We calculated elastic constant C44, Young's modulus, minimum optical phonon frequency and Poisson's ratio for 16 crystals that contain sulfur. The method was PET-OMAD-S, and the program was UPET 0.3.1.

```
crystal              C44 (GPa)  Young's modulus (GPa)  min. optical phonon at Γ (cm⁻¹)  Poisson's ratio
CoSbS (P2_13)            76.69                 211.82                           109.94           0.2223
Be2CdS3 (I-4m2)          44.85                  98.67                            85.62           0.2927
Zn3BeSeS3 (P3m1)         30.93                  94.54                            55.54           0.2922
Li2S (antifluorite)      31.50                  73.42                           331.20           0.1748
SnPb6S7 (R-3)            46.00                  65.81                            44.47           0.2943
Ni3Pb2S2 (R-3m)          33.95                  64.98                            46.21           0.3369
ZnCd2S3 (P3m1)           17.80                  56.44                            37.78           0.3522
Sn4S5 (I4/m)             12.94                  54.59                            67.98           0.3253
InSbS2 (R-3m)            30.87                  46.52                            57.71           0.3469
Ag3PS4 (I-42m)           18.72                  41.96                            29.06           0.3911
InTlSeS (P4/mmm)         14.37                  41.54                            33.74           0.3781
Cd5Te2SeS2 (I-4m2)       20.97                  40.87                            30.23           0.3621
Mg5Se4S (I-4m2)          19.19                  36.43                            47.38           0.3720
Hg2TeS (R3m)              9.60                  32.74                            15.02           0.3820
CsKS (P4/nmm)             6.17                  19.20                            43.76           0.3202
Ag6SbPS6 (R3)             8.10                  15.52                            19.40           0.4161
```

Crystals with a higher minimum optical phonon frequency mostly have a lower Poisson's ratio. InSbS2 and SnPb6S7 go against the tendency. The minimum optical phonon frequency is higher for InSbS2, at 57.71 cm⁻¹ against 44.47 cm⁻¹. Its Poisson's ratio is still higher, at 0.3469 against 0.2943. The highest Poisson's ratio belongs to Ag6SbPS6. The lowest belongs to Li2S.